Crystals that contain tantalum: elastic constant C44 and longitudinal speed of sound

For 10 crystals that contain tantalum the elastic constant C44 and longitudinal speed of sound were computed with PET-OMat-S, using UPET, and the results are listed below.

```
crystal    structure  C44 (GPa)  longitudinal speed of sound (km/s)
Ta3Nb2VN6        P-6      160.2                                 6.8
Ti2Ta2VN5      P-6m2      159.6                                 7.7
Ta2AlCu       P4/mmm      106.4                                 4.5
TaAlRu2       P4/mmm      102.8                                 5.7
TiTaSi2         R-3m       89.4                                 5.0
TaVFe2        P4/mmm       71.3                                 5.3
TiTaC           P3m1       53.6                                 5.5
TaAl2Ag       I4/mmm       34.9                                 4.6
KTaSO2          P4mm       30.7                                 4.9
Ta6GaPb         Pm-3       29.1                                 3.8
```

The longitudinal speed of sound is highest for Ti2Ta2VN5, with 7.7 km/s, and lowest for Ta6GaPb, with 3.8 km/s. On the whole, the elastic constant C44 rises along with the longitudinal speed of sound: where the longitudinal speed of sound is higher, the elastic constant C44 is usually higher too. TiTaC goes against this. Its longitudinal speed of sound is higher than that of Ta2AlCu (5.5 km/s against 4.5 km/s), yet its elastic constant C44 is lower (53.6 GPa against 106.4 GPa). Among the crystals, 3 contain vanadium. Their average longitudinal speed of sound is 6.6 km/s, against 4.9 km/s for the rest of the table.

These calculations do not show which of the crystals can be made in practice, and some are known only on paper.